Here you find 11 crystals of the Cu3Au type with their formation energy, Poisson's ratio, lattice parameter a and Young's modulus, each calculated with PBEsol in VASP.

| crystal | formation energy (eV/atom) | Poisson's ratio | a (Å) | Young's modulus (GPa) |
|---|---|---|---|---|
| Fe3Mo | 0.02 | 0.3014 | 3.56 | 336 |
| NbCd3 | 0.11 | 0.2874 | 4.23 | 144 |
| SrPb3 | -0.39 | 0.2614 | 4.94 | 60 |
| CaSn3 | -0.47 | 0.2969 | 4.69 | 62 |
| MgPb3 | -0.03 | 0.3782 | 4.82 | 34 |
| Mn3Pt | -0.08 | 0.2292 | 3.59 | 477 |
| FeRu3 | 0.13 | 0.2457 | 3.70 | 452 |
| LaHg3 | -0.43 | 0.3721 | 4.67 | 46 |
| Mg3Sb | -0.19 | 0.3222 | 4.47 | 48 |
| MgZr3 | 0.02 | 0.2806 | 4.42 | 114 |
| CaPb3 | -0.36 | 0.3111 | 4.87 | 50 |

The Poisson's ratio ranges from 0.2292 for Mn3Pt up to 0.3782 for MgPb3. The Poisson's ratio and the Young's modulus mostly move in opposite directions: where the Poisson's ratio is higher, the Young's modulus is usually lower.

The tendency breaks for Fe3Mo and SrPb3. With 0.3014 against 0.2614, the Poisson's ratio of Fe3Mo is higher, yet its Young's modulus (336 GPa) is higher than that of SrPb3 (60 GPa). Down one group, the Poisson's ratio falls steadily: MgPb3 0.3782, CaPb3 0.3111, SrPb3 0.2614.